### Quasiparticle mass enhancement, Sommerfeld coefficient and maximum instantaneous d-shell moment across crystals that contain sulfur

w2dynamics 1.1.5 on the bands of Quantum ESPRESSO 7.5 calculations with PBEsol+DMFT gave the quasiparticle mass enhancement, Sommerfeld coefficient and maximum instantaneous d-shell moment of the 7 crystals that contain sulfur set out in the table. These runs used structures relaxed previously with r2SCAN+rVV10. The DMFT results are for the paramagnetic state at 600 K. The mean atomic mass is not a calculated result. It follows directly from the formula.

| crystal | mass enhancement | Sommerfeld coefficient γ (mJ/(K²·mol of atoms)) | mean atomic mass (u) | max. instantaneous moment of a d shell (μB) |
|---|---|---|---|---|
| Mo2Te2SeS (P3m1) | 1.1 | 0.3 | 93.0 | 1.77 |
| V2TeSe2S (P3m1) | 1.8 | 5.7 | 69.9 | 2.02 |
| Ti2TeSe2S (P3m1) | 1.1 | 0.8 | 68.9 | 1.53 |
| TiMoSe2S2 (P3m1) | 1.1 | 0.4 | 61.0 | 1.76 |
| MoSnS4 (P2/m) | 1.3 | 1.2 | 57.1 | 1.87 |
| VS2 (R-3m) | 1.4 | 2.7 | 38.4 | 1.82 |
| VS2 (P6_3/mmc) | 1.5 | 4.0 | 38.4 | 1.80 |

- Maximum instantaneous d-shell moment and quasiparticle mass enhancement broadly go together here: a larger maximum instantaneous d-shell moment usually comes with a larger quasiparticle mass enhancement.
- Compare MoSnS4 and VS2 (P6_3/mmc). Although MoSnS4 has the larger maximum instantaneous d-shell moment (1.87 μB, with 1.80 μB for VS2 (P6_3/mmc)), its quasiparticle mass enhancement is smaller, at 1.3 against 1.5.
- Maximum instantaneous d-shell moment runs from 1.53 μB for Ti2TeSe2S up to 2.02 μB for V2TeSe2S.